In this section we turn to 19 crystals of two elements, whose volume per atom, formation energy and density were calculated with LDA using CP2K 2026.2 and are set out in the table below.

```
crystal               volume per atom (Å³)  formation energy (eV/atom)  density (g/cm³)
SiH4 (Cmcm)                           6.67                        0.25             1.60
ZrB12 (Fm-3m)                         7.48                       -0.23             3.77
VN (NiAs type)                        8.25                       -1.57             6.54
NiGe (Pnma)                          12.67                       -0.31             8.61
Sb2O3 (P4_2/mcm)                     14.68                       -1.10             6.59
Y2O3 (P4_2/mcm)                      15.09                       -3.60             4.97
MoAs (NiAs type)                     15.53                       -0.25             9.14
SiGe (I-4m2)                         16.32                        0.30             5.12
SiGe (NiAs type)                     17.21                        0.35             4.86
NiTe (NiAs type)                     17.53                       -0.12             8.82
GaGe11 (Cm)                          17.93                        0.22             6.70
ZrS2 (fluorite)                      19.30                       -1.52             4.45
MoSe2 (R3m)                          19.65                       -0.68             7.15
Si2Ge (P3m1)                         20.24                        0.02             3.52
Zn3Sb2 (Pn-3m)                       23.72                        0.19             6.16
GaSe (P6_3mc)                        23.75                       -0.57             5.20
As2Te (P4/nmm)                       24.31                        0.06             6.32
Mg2Sn (antifluorite)                 25.10                       -0.19             3.69
YI3 (R-3)                            39.13                       -1.86             4.98
```

The highest density in the table belongs to MoAs and the lowest to SiH4, the two values being 9.14 g/cm³ and 1.60 g/cm³. As far as this set of crystals is concerned, the density gives no clear indication of the formation energy.

Because LDA usually underestimates volumes slightly, the densities obtained with it are generally a little too high.